### Calculated transverse speed of sound, bulk modulus and Young's modulus for crystals of space group I4_1md

Calculations with r2SCAN in the unnamed code give the transverse speed of sound, bulk modulus and Young's modulus of the 12 crystals of space group I4_1md shown in the table.

```
crystal,transverse speed of sound (km/s),bulk modulus (GPa),Young's modulus (GPa)
TaN,4.2,358.68,648
NbN,5.5,331.20,589
WMoC,3.8,314.39,470
IrRuO4,3.4,292.91,288
TiWN,3.4,277.46,349
HfTiO4,3.9,226.09,281
HfGeO4,3.7,224.80,280
TiMoC,3.3,202.92,197
NbP,4.2,195.74,288
LaIrGe,1.7,114.92,77
LaAlGe,3.0,75.61,125
Au2BrCl,0.5,16.09,6
```

The bulk modulus is highest for TaN and lowest for Au2BrCl, at 358.68 GPa and 16.09 GPa respectively. Crystals with a higher bulk modulus tend to have a higher Young's modulus as well. An exception: HfGeO4 has a higher bulk modulus than NbP (224.80 GPa and 195.74 GPa), but the Young's modulus of HfGeO4, 280 GPa, is lower than that of NbP, 288 GPa. The mean bulk modulus is 322.45 GPa over the 3 crystals that contain nitrogen and 184.83 GPa over the rest.